Computed density, density of states near the Fermi level and mean nearest-neighbour distance of crystals of two elements

Using the unnamed code with r2SCAN+SOC, I obtained density, density of states near the Fermi level and mean nearest-neighbour distance for 10 crystals of two elements. These are listed in the table. The column with the mean atomic mass comes from the formulas, not from the calculations.

```
crystal,structure,mean atomic mass (u),density (g/cm³),DOS within 0.2 eV of the Fermi level (states/eV per atom),mean nearest-neighbour distance (Å)
AgPt7,Fm-3m,184.2,19.82,1.19,2.79
Ti3Ir,Pm-3n,84.0,8.96,1.25,2.57
Cu3Si,I4/mmm,54.7,7.83,0.22,2.54
Ni3Si,P6_3/mmc,51.0,8.13,0.58,2.43
Ti4O,Pm-3m,41.5,4.83,0.72,2.25
VP,P6_3/mmc,41.0,4.97,0.95,2.37
Ti2N,rutile,36.6,4.95,0.45,2.07
Ti2N,CdI2 type,36.6,4.92,0.96,2.09
Ti2C,CdI2 type,35.9,4.49,0.70,2.11
Si2N,rutile,23.4,1.70,0.24,1.62
```

As a rule, the mean atomic mass is higher where the mean nearest-neighbour distance is larger, though not in every case. This does not hold for Ti2C and Ti2N (rutile). Although Ti2C has the larger mean nearest-neighbour distance (2.11 Å against 2.07 Å), its mean atomic mass of 35.9 u is lower than that of Ti2N (rutile), 36.6 u. The largest mean nearest-neighbour distance in the table belongs to AgPt7 (2.79 Å), the smallest to Si2N (1.62 Å).